Crystals of space group P-43m: band gaps

The following values of band gaps were calculated for 13 crystals of space group P-43m with PBE, using GPAW 26.7.0. The geometries used here had been relaxed with r2SCAN. The column of mean atomic mass follows from composition alone.

| crystal | band gap (eV) | mean atomic mass (u) |
|---|---|---|
| Ag4BrCl3 | 1.2 | 77 |
| Li8Ag4BiSb3 | 0.0 | 66 |
| Ag4Br3Cl | 1.1 | 88 |
| Si3Ge5 | 0.4 | 56 |
| Ta3SiC4 | 0.0 | 77 |
| Ga3InSb4 | 0.0 | 101 |
| Cd4Se3S | 0.6 | 90 |
| Ti3SiC4 | 0.7 | 27 |
| Si4Ge3C | 0.0 | 43 |
| Li8Ag4Bi3Sb | 0.0 | 77 |
| Hg4Se3S | 0.0 | 134 |
| Al3InSb4 | 0.9 | 85 |
| Zn4Se3S | 1.5 | 66 |

Moving down the group in the series Zn4Se3S 1.5 eV, Cd4Se3S 0.6 eV, Hg4Se3S 0.0 eV, the band gap drops at each step. No consistent relation between the band gap and the mean atomic mass is apparent here. Measured band gaps are usually larger than those obtained with PBE.